Computed density, density of states near the Fermi level and mean nearest-neighbour distance for crystals that contain tantalum

Listed below are 12 crystals that contain tantalum together with their density, density of states near the Fermi level and mean nearest-neighbour distance. These values were obtained from calculations with PW91 performed in Quantum ESPRESSO 7.5.

| crystal | density (g/cm³) | DOS within 0.2 eV of the Fermi level (states/eV per atom) | mean nearest-neighbour distance (Å) |
|---|---|---|---|
| TaN (P-62m) | 14.1 | 0.098 | 2.0910 |
| TaP (WC type) | 11.0 | 0.153 | 2.5419 |
| Ta2Si3Ge (Amm2) | 9.4 | 0.287 | 2.7121 |
| ZrTaC2 (P4/mmm) | 10.2 | 0.289 | 2.2830 |
| TaInS2 (P-6m2) | 6.9 | 0.383 | 2.5888 |
| TaW2Mo (P4/mmm) | 16.3 | 0.388 | 2.7753 |
| Ta3Al5 (Pmmm) | 8.6 | 0.508 | 2.7742 |
| TiTaSi2 (Pmmm) | 7.7 | 0.539 | 2.5979 |
| Ti3TaSi4 (Pmmm) | 6.0 | 0.618 | 2.6015 |
| TaW (R-3m) | 17.2 | 0.925 | 2.7871 |
| TaNbMo (P3m1) | 11.9 | 0.951 | 2.7819 |
| TiTaW2 (P4/mmm) | 15.0 | 1.246 | 2.7808 |

The highest density of states near the Fermi level in the table was found for TiTaW2 (1.246 states/eV per atom), the lowest for TaN (0.098 states/eV per atom). The density of states near the Fermi level and the mean nearest-neighbour distance tended to rise together: where the density of states near the Fermi level was higher, the mean nearest-neighbour distance was usually larger as well. A comparison of Ti3TaSi4 and TaW2Mo gave a contrary result: Ti3TaSi4 had a higher density of states near the Fermi level (0.618 states/eV per atom, against 0.388 states/eV per atom for TaW2Mo), but its mean nearest-neighbour distance was smaller (2.6015 Å, against 2.7753 Å). A further exception was TaInS2, which had a higher density of states near the Fermi level than Ta2Si3Ge (0.383 states/eV per atom against 0.287 states/eV per atom), yet its mean nearest-neighbour distance of 2.5888 Å was smaller than that of Ta2Si3Ge, at 2.7121 Å.